For 7 crystals that contain lead, the band gaps were calculated with LDA using VASP, and the results are collected in the table below. The crystal structures were relaxed beforehand with r2SCAN+rVV10. The mean atomic mass column is taken from the formula rather than from the calculations.

```
crystal     structure  mean atomic mass (u)  band gap (eV)
GePb3Se4         C2/m                126.26          0.000
MgCdPb2O4        I4mm                 76.89          0.190
Pb2SeS         P4/nmm                131.36          0.164
NbSnPbC           R3m                107.71          0.000
Pb3TeO6          Cmcm                 84.52          1.033
Pb3SeO6          Cmcm                 79.66          1.967
Si3Ge2PbC2       P3m1                 57.59          0.000
```

Averaged over the 3 crystals that contain oxygen, the band gap is 1.063 eV. The remaining crystals average 0.041 eV. Within this set, knowing the band gap of a crystal says little about its mean atomic mass.

As is usual for LDA, the band gaps here are likely to be smaller than those measured.